For 8 copper interstitials, the defect formation energy and maximum shift of a host atom below were calculated with PBEsol using Quantum ESPRESSO 7.5.

| crystal | crystal structure | defect | defect formation energy (eV) | max. shift of a host atom (Å) |
|---|---|---|---|---|
| Pb5SeS4 | R-3m | Cu interstitial, cell of 31 atoms | 1.270 | 0.3 |
| SiGe5N8 | I-4 | Cu interstitial, cell of 29 atoms | 5.831 | 0.5 |
| PbCl2 | fluorite | Cu interstitial, cell of 25 atoms | 2.461 | 1.3 |
| BaS | rock salt | Cu interstitial, cell of 33 atoms | 1.827 | 0.3 |
| ZrCdN2 | R-3m | Cu interstitial, cell of 29 atoms | 3.344 | 0.5 |
| Si14GePb | P-42m | Cu interstitial, cell of 33 atoms | 1.170 | 0.1 |
| PbTe | rock salt | Cu interstitial, cell of 33 atoms | 0.819 | 0.2 |
| Cu | fcc | Cu interstitial, cell of 28 atoms | 5.108 | 0.3 |

The defect formation energy ranges from 0.819 eV for the Cu interstitial in PbTe to 5.831 eV for the Cu interstitial in SiGe5N8. Crystals with a higher defect formation energy mostly have a larger maximum shift of a host atom. The Cu interstitial in Cu and the Cu interstitial in PbCl2 run against the tendency. The Cu interstitial in Cu has the higher defect formation energy, 5.108 eV against 2.461 eV, yet the smaller maximum shift of a host atom, 0.3 Å against 1.3 Å. The 4 crystals that contain lead have a mean defect formation energy of 1.430 eV, the others one of 4.027 eV.

Only neutral defects are considered, and atoms are exchanged with the pure elements in computing their energies.